## Outward shift of the neighbours, maximum shift of a host atom and defect formation energy in point defects in crystals that contain potassium

Calculations with MACE-MPA-0 in MACE 0.3.16 give the outward shift of the neighbours, maximum shift of a host atom and defect formation energy of the 16 point defects in crystals that contain potassium shown in the table.

| crystal | crystal structure | defect | mean outward shift of neighbours (Å) | max. shift of a host atom (Å) | defect formation energy (eV) |
|---|---|---|---|---|---|
| KFe2As2 | I4/mmm | Fe vacancy, cell of 24 atoms | -0.037 | 0.216 | 0.66 |
| KMgAs | Pmmn | K vacancy, −3% biaxial strain in the (100) plane, cell of 23 atoms | -0.050 | 0.152 | 1.15 |
| KIr4O8 | I4/m | Ir vacancy, cell of 25 atoms | 0.156 | 0.814 | 1.16 |
| KBiS2 | R-3m | Bi-on-S antisite, cell of 28 atoms | 0.152 | 0.269 | 2.25 |
| K2PtC2 | P-3m1 | Pt vacancy, cell of 29 atoms | -0.020 | 0.095 | 2.29 |
| KPd2O3 | R-3m | K vacancy, cell of 23 atoms | 0.051 | 0.057 | 2.55 |
| CsKBr2 | R-3m | K vacancy, cell of 27 atoms | 0.334 | 0.358 | 2.94 |
| K4BeAsP | R3m | As vacancy, cell of 27 atoms | -0.215 | 0.216 | 3.21 |
| K3Mn2Cl7 | I4/mmm | K vacancy (12-fold site), cell of 23 atoms | 0.017 | 0.118 | 3.30 |
| K2TaNbO6 | P4/mmm | K vacancy, cell of 39 atoms | 0.024 | 0.146 | 3.33 |
| CsKTeCl6 | F-43m | Cs vacancy, cell of 35 atoms | 0.057 | 0.068 | 3.95 |
| KLaTi2O6 | Amm2 | O vacancy (site 2 of 4), cell of 29 atoms | 0.049 | 0.208 | 4.18 |
| KNbO3 | Amm2 | O vacancy (6-fold site), cell of 29 atoms | 0.303 | 0.377 | 4.52 |
| KLi4NbO5 | P-1 | O vacancy (site 3 of 5), cell of 43 atoms | 0.188 | 0.410 | 5.60 |
| KAgGeF6 | F-43m | Ge vacancy, cell of 35 atoms | 0.474 | 0.474 | 9.63 |
| KLiTa2O6 | Pmm2 | Ta vacancy, cell of 29 atoms | 0.392 | 1.682 | 13.52 |

Outward shift of the neighbours and maximum shift of a host atom tend to rise together, a larger outward shift of the neighbours mostly going with a larger maximum shift of a host atom. The tendency does not hold for the K vacancy in KPd2O3 and the As vacancy in K4BeAsP: the outward shift of the neighbours of the K vacancy in KPd2O3 is larger (0.051 Å against -0.215 Å), while its maximum shift of a host atom is smaller (0.057 Å against 0.216 Å). The largest maximum shift of a host atom, 1.682 Å, belongs to the Ta vacancy in KLiTa2O6, the smallest, 0.057 Å, to the K vacancy in KPd2O3.